Results for crystals of two elements, volume per atom, density of states near the Fermi level, formation energy and density

For 12 crystals of two elements, the volume per atom, density of states near the Fermi level, formation energy and density were computed with r2SCAN in GPAW. The table shows them.

| crystal | volume per atom (Å³) | DOS within 0.2 eV of the Fermi level (states/eV per atom) | formation energy (eV/atom) | density (g/cm³) |
|---|---|---|---|---|
| TaC (P6_3/mmc) | 13.02 | 0.41 | -0.5899 | 12.3 |
| ZrMo2 (cubic Laves) | 18.27 | 0.52 | -0.1405 | 8.6 |
| LaZn2 (P6/mmm) | 22.87 | 1.03 | -0.3694 | 6.5 |
| WMo5 (C2/m) | 15.73 | 0.53 | -0.0010 | 11.7 |
| PtSn2 (fluorite) | 22.73 | 0.32 | -0.4348 | 10.5 |
| IrPb (R-3m) | 19.67 | 0.61 | 0.5560 | 16.9 |
| Zr2Ir (I4/mcm) | 20.33 | 0.98 | -0.7420 | 10.2 |
| NbAl (Cmmm) | 16.70 | 0.40 | -0.3595 | 6.0 |
| TaP (WC type) | 15.85 | 0.14 | -1.0236 | 11.1 |
| PtW3 (Pm-3n) | 15.74 | 0.88 | 0.0470 | 19.7 |
| Ge5Sn3 (P-43m) | 27.16 | 0.03 | 0.0417 | 5.5 |
| TaGe (zinc blende) | 24.60 | 0.70 | 0.9674 | 8.6 |

The volume per atom ranges from 13.02 Å³ for TaC to 27.16 Å³ for Ge5Sn3. The density and the volume per atom mostly run opposite: where the density is higher, the volume per atom tends to be smaller.

Compare PtSn2 with NbAl: density 10.5 g/cm³ against 6.0 g/cm³, volume per atom 22.73 Å³ against 16.70 Å³. The density of PtSn2 is higher, and still its volume per atom is larger. Although PtSn2 has the larger volume per atom, it is denser than NbAl, because its mean atomic mass is higher: 144.17 u against 59.94 u. Density is mean atomic mass over volume per atom, so the heavier atoms outweigh the extra room.